**Gap between filled and empty levels and maximum atomic spin moment of point defects in crystals that contain iron**

Below are the gap between filled and empty levels and maximum atomic spin moment for 8 point defects in crystals that contain iron. All values were calculated with r2SCAN using GPAW.

| crystal | crystal structure | defect | gap between filled and empty levels (eV) | max. spin moment of an atom (μB) |
|---|---|---|---|---|
| Rb2NaFeF6 | Fm-3m | K-doped, cell of 40 atoms | 2.822 | 4.23 |
| Fe3PO7 | R3m | O vacancy (3-fold site), cell of 32 atoms | 0.000 | 4.07 |
| AlFeBi2O6 | R3 | Pb-doped, cell of 40 atoms | 0.000 | 4.06 |
| LaFe2BiO6 | R3 | Ni-doped, cell of 30 atoms | 0.000 | 3.94 |
| KFeCl4 | P2_1/c | O interstitial, cell of 25 atoms | 1.706 | 3.85 |
| KFeSe2 | C2/c | Mn-doped, cell of 32 atoms | 0.107 | 3.42 |
| FeS2 | Pa-3 | Fe-on-S antisite, cell of 24 atoms | 0.694 | 2.54 |
| FeP2 | Pnnm | P vacancy, cell of 23 atoms | 0.049 | 0.34 |

In this table, no clear link between the gap between filled and empty levels and the maximum atomic spin moment can be seen. For the 3 crystals that contain oxygen, the gap between filled and empty levels averages 0.000 eV. The other crystals average 1.076 eV.